Runs with LDA in CP2K 2026.2 give the work function and density of states near the Fermi level of 11 films with (10-10) faces shown below. Structure relaxation precedes these calculations and uses PBEsol.

| crystal | crystal structure | film | work function (eV) | DOS within 0.2 eV of the Fermi level (states/eV per atom) |
|---|---|---|---|---|
| Ti(10-10) | hcp | 5.0 Å | 4.00 | 2.00 |
| TiSe(10-10) | NiAs type | 11.6 Å | 4.10 | 0.92 |
| ZrN(10-10) | – | 8 Å, N at the surface | 4.36 | 0.39 |
| Al3CoNi2(10-10) | P-3m1 | 10.5 Å | 4.53 | 0.65 |
| CuSn(10-10) | NiAs type | 14.3 Å | 4.62 | 0.43 |
| Ni2Ge(10-10) | P6_3/mmc | 10.3 Å | 4.83 | 0.64 |
| CoNi2Si6(10-10) | P-3m1 | 6.5 Å | 4.97 | 0.52 |
| CrSb(10-10) | NiAs type | 6.8 Å | 4.97 | 0.54 |
| MoB2(10-10) | P6_3/mmc | 5.0 Å | 4.98 | 0.47 |
| Ni2P(10-10) | P-62m | 15.1 Å | 5.13 | 0.58 |
| NiCu(10-10) | R-3m | 4.3 Å | 5.17 | 1.35 |

Sorted by density of states near the Fermi level, the crystals show no clear pattern in work function. The density of states near the Fermi level ranges from 0.39 states/eV per atom for ZrN(10-10) to 2.00 states/eV per atom for Ti(10-10).